Here you will find 11 crystals that contain carbon with their minimum direct gap, shear modulus and effective hole mass, each value calculated using PBE as implemented in GPAW.

<table>
<tr><th>crystal</th><th>structure</th><th>minimum direct gap (eV)</th><th>shear modulus (GPa)</th><th>hole mass (mₑ)</th></tr>
<tr><td>Ga2CS</td><td>R3m</td><td>1.013</td><td>50.13</td><td>0.3</td></tr>
<tr><td>GeC7</td><td>P-43m</td><td>2.447</td><td>305.03</td><td>0.3</td></tr>
<tr><td>SiSnC2</td><td>R3m</td><td>2.123</td><td>114.56</td><td>0.4</td></tr>
<tr><td>SiSn3C4</td><td>P-43m</td><td>1.675</td><td>100.37</td><td>0.5</td></tr>
<tr><td>Si3PbC4</td><td>P3m1</td><td>1.111</td><td>128.47</td><td>0.6</td></tr>
<tr><td>SiC</td><td>wurtzite</td><td>3.936</td><td>183.00</td><td>0.7</td></tr>
<tr><td>TiSi3C4</td><td>P3m1</td><td>1.376</td><td>96.92</td><td>0.7</td></tr>
<tr><td>NbAlC2</td><td>P6_3mc</td><td>1.183</td><td>64.00</td><td>0.7</td></tr>
<tr><td>HfSn3C4</td><td>P-43m</td><td>2.135</td><td>65.78</td><td>0.8</td></tr>
<tr><td>TiSiC2</td><td>R3m</td><td>1.390</td><td>68.45</td><td>1.4</td></tr>
<tr><td>CO2</td><td>P4_12_12</td><td>6.771</td><td>133.30</td><td>1.5</td></tr>
</table>

At 305.03 GPa, GeC7 tops the table in shear modulus, while Ga2CS sits at the bottom with 50.13 GPa. Crystals with a higher shear modulus tend to have a larger minimum direct gap as well, though the trend has exceptions. There are exceptions, Si3PbC4 among them. Its shear modulus (128.47 GPa) is higher than that of HfSn3C4 (65.78 GPa), while its minimum direct gap (1.111 eV) is smaller than that of HfSn3C4 (2.135 eV).